# Crystals of space group Pnma and their calculated minimum direct gaps

For 14 crystals of space group Pnma, the minimum direct gaps given here were obtained from HSE06@PBE calculations carried out with GPAW. Before these calculations, all structures were relaxed with PBEsol. The mean atomic mass is fixed by the formula of each crystal and is therefore not a calculated quantity.

```
crystal,mean atomic mass (u),minimum direct gap (eV)
NaMgF3,20.9,9.24
SnSO4,35.8,5.36
Li2S,15.3,5.12
SrCO3,29.5,6.54
MgH2,8.8,4.39
Na2S,26.0,3.23
ZnIn2O4,51.3,2.14
KNaS,31.4,3.68
BaZrS3,64.9,2.04
PbH2,69.7,1.59
CdCO3,34.5,4.18
LiCdPO4,30.6,5.13
Mg2SiO4,20.1,6.63
In2O3,55.5,1.53
```

At one end of the range stands NaMgF3, whose minimum direct gap of 9.24 eV is the largest in the table, and at the other end In2O3, with 1.53 eV. In general, a larger minimum direct gap goes along with a lower mean atomic mass in this set. This is not without exceptions. SnSO4, whose minimum direct gap of 5.36 eV is larger than that of Na2S (3.23 eV), has a mean atomic mass of 35.8 u, which is higher than the 26.0 u of Na2S. Among the 3 crystals that contain magnesium, the minimum direct gap averages 6.75 eV, whereas the others give a mean of 3.69 eV.